Density of states near the Fermi level and distance to the site's neighbours for point defects in crystals that contain selenium

Set: 8 point defects in crystals that contain selenium. Quantities: density of states near the Fermi level and distance to the site's neighbours. Source: PBEsol calculations in VASP 6.6.1.

| crystal | crystal structure | defect | DOS within 0.4 eV of the Fermi level (states/eV per atom) | mean distance to neighbours (Å) |
|---|---|---|---|---|
| Ni4As3Se5 | R3 | Mg-doped, cell of 24 atoms | 0.5 | 2.60 |
| Ta2PdSe6 | – | 16.7% Cl, sheet | 0.3 | 2.65 |
| In2Fe2SeC | P4mm | Sb-doped, cell of 24 atoms | 0.6 | 2.56 |
| ZnSnSeC | I2_12_12_1 | 12.5% As | 0.2 | 2.56 |
| PtSe2 | – | 7.14% P, sheet | 0.2 | 2.33 |
| VSe2 | – | 14.3% Nb, sheet | 0.6 | 2.56 |
| CuRh2Se4 | spinel | Pt-doped, cell of 28 atoms | 0.4 | 2.50 |
| InAgSe2 | R-3m | Ga-doped, cell of 28 atoms | 0.4 | 2.66 |

The distance to the site's neighbours is largest for Ga-doped InAgSe2 and smallest for PtSe2 with 7.14% P. The two values are 2.66 Å and 2.33 Å. The distance to the site's neighbours and the density of states near the Fermi level show no clear relation in this table.